For 14 crystals of space group Cmmm that contain oxygen I calculated the density, volume per atom and minimum direct gap with PBEsol in VASP. The results are in the table that follows. I derived the mean atomic mass from each formula. It is not an output of the calculations.

<table>
<tr><th>crystal</th><th>density (g/cm³)</th><th>mean atomic mass (u)</th><th>volume per atom (Å³)</th><th>minimum direct gap (eV)</th></tr>
<tr><td>TiSi3O8</td><td>4.2</td><td>22</td><td>8.5</td><td>1.71</td></tr>
<tr><td>VAlO4</td><td>4.2</td><td>24</td><td>9.3</td><td>0.15</td></tr>
<tr><td>MgAs2O6</td><td>5.1</td><td>30</td><td>9.8</td><td>0.22</td></tr>
<tr><td>TaAlO4</td><td>7.3</td><td>45</td><td>10.4</td><td>1.81</td></tr>
<tr><td>ZnPt3O6</td><td>11.1</td><td>75</td><td>11.2</td><td>0.35</td></tr>
<tr><td>MgNb2O6</td><td>5.0</td><td>34</td><td>11.4</td><td>2.30</td></tr>
<tr><td>ZrTiO4</td><td>4.9</td><td>34</td><td>11.5</td><td>2.25</td></tr>
<tr><td>Na3TaNb2O9</td><td>5.2</td><td>39</td><td>12.3</td><td>2.05</td></tr>
<tr><td>MgZnO2</td><td>4.1</td><td>30</td><td>12.4</td><td>1.96</td></tr>
<tr><td>LuTaO4</td><td>9.3</td><td>70</td><td>12.8</td><td>2.63</td></tr>
<tr><td>NbTlO4</td><td>7.6</td><td>60</td><td>13.2</td><td>1.36</td></tr>
<tr><td>Ca3ZrSn2O9</td><td>4.9</td><td>40</td><td>13.3</td><td>2.87</td></tr>
<tr><td>CaZr2PbO6</td><td>6.5</td><td>53</td><td>13.5</td><td>2.96</td></tr>
<tr><td>La2ScTaO7</td><td>6.6</td><td>56</td><td>14.0</td><td>2.68</td></tr>
</table>

I find the highest density for ZnPt3O6, 11.1 g/cm³, and the lowest density for MgZnO2, 4.1 g/cm³. Crystals with a higher density tend to have a higher mean atomic mass as well, though not in every case. An example against the trend: MgAs2O6 has a higher density than Ca3ZrSn2O9, 5.1 g/cm³ compared with 4.9 g/cm³, and still a lower mean atomic mass, 30 u compared with 40 u. The lower density of Ca3ZrSn2O9 comes from the space its atoms occupy. Its volume per atom is 13.3 Å³, compared with 9.8 Å³ for MgAs2O6, and that outweighs the heavier atoms.